### Point defects in crystals that contain boron and their calculated change in volume per atom and density of states near the Fermi level

The following table holds calculated values. It gives the change in volume per atom and density of states near the Fermi level for 10 point defects in crystals that contain boron. The calculations used HSE06 in the unnamed code.

\begin{tabular}{lrrrr}
\hline
crystal & crystal structure & defect & change in volume (\%) & DOS within 0.4 eV of the Fermi level (states/eV per atom) \\
\hline
WB2 & P6\_3/mmc & 12.5\% Ga & 11.5 & 0.301 \\
NbB2 & P6/mmm & 12.5\% Al & 9.5 & 0.284 \\
VB2 & P6/mmm & Ta-doped, cell of 24 atoms & 2.8 & 0.287 \\
W2B & I4/mcm & Zr-doped, cell of 24 atoms & 1.6 & 0.396 \\
Nb5Ge3B & P6\_3/mcm & 8.33\% Sb & 1.2 & 0.395 \\
B13C2 & R-3m & O-doped, cell of 60 atoms & 0.4 & 0.110 \\
Ru2B3 & P6\_3/mmc & Ni-doped, cell of 40 atoms & -0.5 & 0.170 \\
YB6 & Pm-3m & C-doped, cell of 28 atoms & -0.7 & 0.109 \\
WB3 & R-3m & 12.5\% V & -1.0 & 0.077 \\
HfB2 & P6/mmm & Mo-doped, cell of 24 atoms & -1.8 & 0.130 \\
\hline
\end{tabular}

As a rule, a larger change in volume per atom goes with a higher density of states near the Fermi level in this table. NbB2 with 12.5% Al and Nb5Ge3B with 8.33% Sb form an exception. NbB2 with 12.5% Al has the larger change in volume per atom of the two, with 9.5 % against 1.2 %. Its density of states near the Fermi level, however, is lower, with 0.284 states/eV per atom against 0.395 states/eV per atom. Zr-doped W2B has the highest density of states near the Fermi level in the table, at 0.396 states/eV per atom. WB3 with 12.5% V has the lowest, at 0.077 states/eV per atom.